For 10 crystals of four elements, the mean nearest-neighbour distance and maximum zone-centre phonon frequency without LO shift were calculated with PET-OMat-S, using UPET 0.3.1. The values are given in the table below.

```
crystal,structure,mean nearest-neighbour distance (Å),"max. phonon at Γ, no LO shift (cm⁻¹)"
Nb2Si3Sn2C3,R3m,2.158,873.68
Ta2V2Si7Ge,Imm2,2.642,347.45
VW3Si7Ge,Cm,2.604,421.21
La2MnAlO6,P4/mmm,2.071,678.94
Hf2CoPt3Si4,P-4m2,2.459,544.46
Cu2Ru2SbAs,P4mm,2.503,242.29
AlGa2In3Sb6,C2,2.754,277.48
Ba2InAsO6,P4/mmm,2.154,690.64
RbNaGeAs2,Ima2,2.782,256.92
Y3Sc2Ga3N8,Cm,2.061,677.84
```

- Of the crystals listed, RbNaGeAs2 has the largest mean nearest-neighbour distance, at 2.782 Å, and Y3Sc2Ga3N8 the smallest, at 2.061 Å.
- As a rule, the crystals with the higher maximum zone-centre phonon frequency without LO shift are those with the smaller mean nearest-neighbour distance.
- An exception is found in Nb2Si3Sn2C3 and Y3Sc2Ga3N8: Nb2Si3Sn2C3 has the higher maximum zone-centre phonon frequency without LO shift of the two (873.68 cm⁻¹ against 677.84 cm⁻¹), yet its mean nearest-neighbour distance is larger than that of Y3Sc2Ga3N8 (2.158 Å against 2.061 Å).
- Ta2V2Si7Ge and Cu2Ru2SbAs constitute a further counterexample. The higher maximum zone-centre phonon frequency without LO shift is obtained for Ta2V2Si7Ge, at 347.45 cm⁻¹ compared with 242.29 cm⁻¹ for Cu2Ru2SbAs. Nevertheless, the mean nearest-neighbour distance of Ta2V2Si7Ge (2.642 Å) is larger than the 2.503 Å calculated for Cu2Ru2SbAs.